In the table, 14 crystals that contain tellurium are given with their densities of states near the Fermi level, which were obtained from optB88-vdW calculations in SIESTA 5.4.2. The crystal structures had been relaxed with rev-vdW-DF2 before these calculations. Unlike the other columns, the mean atomic mass follows directly from the formula.

| crystal | structure | DOS within 0.2 eV of the Fermi level (states/eV per atom) | mean atomic mass (u) |
|---|---|---|---|
| ReMoTe4 | P-6m2 | 0.607 | 132.1 |
| Ga3BiTe4Se2 | R3m | 0.300 | 108.6 |
| VWTe3Se | P3m1 | 0.255 | 116.1 |
| Cr2PtTe4Se2 | P3m1 | 0.416 | 107.5 |
| CoSb2Te4 | R-3m | 0.612 | 116.1 |
| TaNbTe4 | P-6m2 | 0.977 | 130.7 |
| HfTaTe4 | P2/m | 0.500 | 145.0 |
| In3BiTe4Se2 | R3m | 0.240 | 122.2 |
| TaBiTe4 | P-6m2 | 0.888 | 150.1 |
| CrTe2 | P-3m1 | 0.491 | 102.4 |
| Sc2GeTe3Se | R3m | 0.159 | 89.2 |
| NbWTe4 | P-6m2 | 0.579 | 131.2 |
| FeBiSbTe4 | R3m | 0.685 | 128.1 |
| HfMoTeS3 | P3m1 | 0.241 | 83.0 |

The density of states near the Fermi level of TaNbTe4, 0.977 states/eV per atom, is the highest value in the table. At the other end, 0.159 states/eV per atom is obtained for Sc2GeTe3Se. Crystals with a higher density of states near the Fermi level tend to have a higher mean atomic mass as well. This does not hold for every pair. CrTe2 has a higher density of states near the Fermi level than In3BiTe4Se2 (0.491 states/eV per atom against 0.240 states/eV per atom), but a lower mean atomic mass (102.4 u against 122.2 u). A mean density of states near the Fermi level of 0.788 states/eV per atom is found for the 3 crystals that contain tantalum, compared with 0.417 states/eV per atom for the rest. In3BiTe4Se2 and HfMoTeS3 are almost alike in density of states near the Fermi level (0.240 states/eV per atom, 0.241 states/eV per atom) but clearly apart in mean atomic mass (122.2 u, 83.0 u).